For 15 crystals of space group Cm we tabulate the effective hole mass and volume per atom. These are computed results, obtained with PBE using GPAW 26.7.0.

| crystal | hole mass (mₑ) | volume per atom (Å³) |
|---|---|---|
| AlGa4As5 | 0.08 | 23.9 |
| Al2Ga2SbAs3 | 0.11 | 25.2 |
| Al2GaSbAs2 | 0.14 | 25.7 |
| AlIn2AsP2 | 0.14 | 25.3 |
| Cd4Te3Se | 0.15 | 34.3 |
| Al8Sb3As5 | 0.20 | 25.9 |
| Zn6Te5S | 0.22 | 27.6 |
| Al2GaB3As6 | 0.23 | 18.4 |
| Si3Ge | 0.26 | 22.9 |
| Pb6Se5S | 0.27 | 36.0 |
| Mg3CdTe4 | 0.37 | 34.8 |
| Mg6Se5S | 0.60 | 26.2 |
| ScAlInN3 | 0.64 | 13.5 |
| Li4SiGeS6 | 1.82 | 20.5 |
| Cd4B3SbO10 | 2.48 | 12.7 |

For the volume per atom, the extremes are Pb6Se5S (36.0 Å³) and Cd4B3SbO10 (12.7 Å³), the former being the largest and the latter the smallest. Across the table, the volume per atom does not follow the effective hole mass in any clear way. The mean volume per atom is 32.2 Å³ among the 3 crystals that contain tellurium and 23.0 Å³ among those that do not.